Below are Fermi velocity and density of states near the Fermi level for 8 crystals that contain aluminium, as obtained from calculations with WC in FLEUR. The geometries were taken from a previous relaxation with PBE. The mean atomic mass is not a calculated result. It follows from the chemical formula.

| crystal | mean atomic mass (u) | mean Fermi velocity (×10⁵ m/s) | DOS within 0.2 eV of the Fermi level (states/eV per atom) |
|---|---|---|---|
| Al2Cu (antifluorite) | 39 | 11.38 | 0.3 |
| AlCoNi (P3m1) | 48 | 2.14 | 1.1 |
| AlFe3 (Fm-3m) | 49 | 2.48 | 0.9 |
| TiAlNiCu (P4mm) | 49 | 3.53 | 0.8 |
| AlCu3 (Cu3Au type) | 54 | 10.66 | 0.3 |
| AlCu3 (Fm-3m) | 54 | 11.60 | 0.3 |
| AlRh (CsCl type) | 65 | 5.40 | 0.3 |
| AlPd3 (Cu3Au type) | 87 | 3.41 | 0.8 |

- AlCu3 (Fm-3m) has the highest Fermi velocity, at 11.60 ×10⁵ m/s. AlCoNi has the lowest, at 2.14 ×10⁵ m/s.
- Fermi velocity and density of states near the Fermi level tend to move in opposite directions here. Crystals with a higher Fermi velocity mostly show a lower density of states near the Fermi level.
- The 4 crystals that contain copper have a mean Fermi velocity of 9.29 ×10⁵ m/s. For the others the mean is 3.36 ×10⁵ m/s.